In the table that follows, 13 crystals of two elements are listed together with their mean nearest-neighbour distance, density and formation energy, as calculated with PBE in VASP 6.6.1. The mean atomic mass given in the table is not a result of the calculations but follows directly from the formula.

```
crystal           mean nearest-neighbour distance (Å)  density (g/cm³)  formation energy (eV/atom)  mean atomic mass (u)
Co2P (P-62m)                                     2.21              7.7                       -0.51                    50
TaN (I4_1md)                                     2.23             14.8                       -1.12                    97
La3Al (P6_3/mmc)                                 3.31              6.0                       -0.21                   111
AlMo (R-3m)                                      2.79              6.5                       -0.02                    61
PtS (P4_2/mmc)                                   2.33              9.9                       -0.43                   114
MoN (I4/mmm)                                     2.08              7.5                       -0.18                    55
Ti3Sb (Pm-3n)                                    2.69              6.2                       -0.38                    66
HfO2 (Pca2_1)                                    2.07             10.4                       -3.54                    70
AlFe (CsCl type)                                 2.49              5.8                       -0.34                    41
WMo2 (I4/mmm)                                    2.75             13.1                       -0.01                   125
NiBi4 (P4/nbm)                                   2.88             10.7                        0.03                   179
Ge5As3 (Pm-3m)                                   2.72              6.1                        0.15                    73
TaN (WC type)                                    2.24             14.8                       -1.15                    97
```

The mean nearest-neighbour distance tends to be larger where the formation energy is higher. The tendency does not hold for MoN and PtS. Here MoN has the higher formation energy (-0.18 eV/atom, against -0.43 eV/atom for PtS), but its mean nearest-neighbour distance, 2.08 Å, is smaller than the 2.33 Å found for PtS. The values of the mean nearest-neighbour distance extend from 2.07 Å, obtained for HfO2, up to 3.31 Å, obtained for La3Al.